# Crystals of space group P-1 that contain sulfur: calculated mean nearest-neighbour distance, effective electron mass and minimum direct gap

For 6 crystals of space group P-1 that contain sulfur, we calculated the mean nearest-neighbour distance, effective electron mass and minimum direct gap with r2SCAN+D3(BJ), using the unnamed code, and the results are collected in the table below.

```
crystal     mean nearest-neighbour distance (Å)  electron mass (mₑ)  minimum direct gap (eV)
TeH2C6S2I2                               1.5171                0.65                      0.8
H15C14SO                                 1.1668                1.78                      0.9
C4S3Br4                                  1.7175                1.50                      1.6
H16C11S2                                 1.1778                2.50                      2.0
H5C5SN3                                  1.1820                2.43                      2.1
H12C11S                                  1.1668                3.67                      2.8
```

The largest minimum direct gap in the table belongs to H12C11S (2.8 eV), and the smallest belongs to TeH2C6S2I2 (0.8 eV). In general, the effective electron mass is larger where the minimum direct gap is larger, although the trend is not strict. The trend does not hold for C4S3Br4 and H15C14SO. Although the minimum direct gap of C4S3Br4, 1.6 eV, is larger than that of H15C14SO, 0.9 eV, its effective electron mass is smaller, at 1.50 mₑ against 1.78 mₑ.